The table below lists the shear modulus, density, maximum zone-centre phonon frequency without LO shift and minimum optical phonon frequency of 7 crystals of two elements, all calculated with SevenNet-l3i5 in SevenNet 0.13.0.

```
crystal  structure  shear modulus (GPa)  density (g/cm³)  max. phonon at Γ, no LO shift (cm⁻¹)  min. optical phonon at Γ (cm⁻¹)
Ta4C5         I4/m                  154           11.838                                689.09                            108.5
Zn3Co     P4_2/mnm                   34            6.814                                352.89                             31.8
RhRu11        Pmm2                   81           12.062                                236.30                             58.0
Al5In         C2/m                    7            3.730                                254.99                             40.2
CoRu            Pm                   77           10.734                                308.98                             51.0
CoNi3       I4/mmm                  103            9.001                                318.53                            158.3
CoCu2       I4/mmm                   52            8.871                                307.89                            151.6
```

Ta4C5 gave the highest shear modulus of all the crystals listed (154 GPa), and Al5In gave the lowest shear modulus (7 GPa). A higher shear modulus tended to go with a higher density in this set. Ta4C5 did not follow this tendency. Its shear modulus was higher than that of RhRu11 (154 GPa against 81 GPa), yet its density was lower, at 11.838 g/cm³ against 12.062 g/cm³.